Band gap and mean nearest-neighbour distance of crystals of space group Cm that contain nitrogen

Below are 9 crystals of space group Cm that contain nitrogen. For each, the table gives band gap and mean nearest-neighbour distance as calculated with revPBE in SIESTA 5.4.2.

\begin{tabular}{lrr}
\hline
crystal & band gap (eV) & mean nearest-neighbour distance (Å) \\
\hline
W4MoN5 & 0.00 & 2.1831 \\
Sc4AlGaN6 & 1.08 & 2.0122 \\
AlGaIn4N6 & 0.35 & 2.0691 \\
WMo7N8 & 0.00 & 2.1616 \\
ZrHfCN & 0.00 & 2.3078 \\
InPN2O & 1.95 & 1.7507 \\
GaPN2O & 3.27 & 1.6815 \\
AlBPN & 0.00 & 1.8177 \\
AlGa5N6 & 2.03 & 1.9594 \\
\hline
\end{tabular}

There is a tendency here. Crystals with a larger mean nearest-neighbour distance usually have a smaller band gap. Compare AlGaIn4N6 with AlBPN. AlGaIn4N6 has the larger mean nearest-neighbour distance (2.0691 Å against 1.8177 Å), but its band gap is larger (0.35 eV against 0.00 eV). Split the table by whether the crystals contain gallium. The 4 that do have a mean band gap of 1.68 eV. The others average 0.39 eV.

Some of these crystals exist only on paper. Calculations of this kind cannot tell which ones can be made.